Crystals of two elements and their volume per atom and density

For 14 crystals of two elements we calculated the volume per atom and density with PBE0 in VASP, and the table collects those values. Unlike the other values, the mean atomic mass doesn't come from a calculation. The formula fixes it.

```
crystal	structure	volume per atom (Å³)	mean atomic mass (u)	density (g/cm³)
PtSe	WC type	18.56	137.0	12.26
HfGe	CsCl type	18.76	125.6	11.11
InSb3	Fm-3m	25.16	120.0	7.92
HgS	zinc blende	26.09	116.3	7.40
HfS2	CdI2 type	22.36	80.9	6.00
AlIn	P6/mmm	22.51	70.9	5.23
BeTe	rock salt	18.99	68.3	5.97
SnO	rock salt	16.33	67.4	6.85
KBr	zinc blende	50.17	59.5	1.97
GaS	P6_3/mmc	21.50	50.9	3.93
GaF	zinc blende	22.73	44.4	3.24
AlCl	rock salt	28.79	31.2	1.80
NaCl	I4/mmm	22.48	29.2	2.16
MgO	zinc blende	11.84	20.2	2.83
```

If you sort by mean atomic mass, you'll see that the density mostly goes up along with it, so a higher mean atomic mass tends to come with a higher density. Against the trend, AlIn has a higher mean atomic mass than SnO, 70.9 u against 67.4 u, and a density that is lower, 5.23 g/cm³ against 6.85 g/cm³. Although the atoms of AlIn are heavier, it is the less dense of the two. The reason is that they take up more room: 22.51 Å³ per atom against 16.33 Å³ for SnO, and density is mean atomic mass divided by volume per atom. For density, the two ends are PtSe at 12.26 g/cm³ and AlCl at 1.80 g/cm³.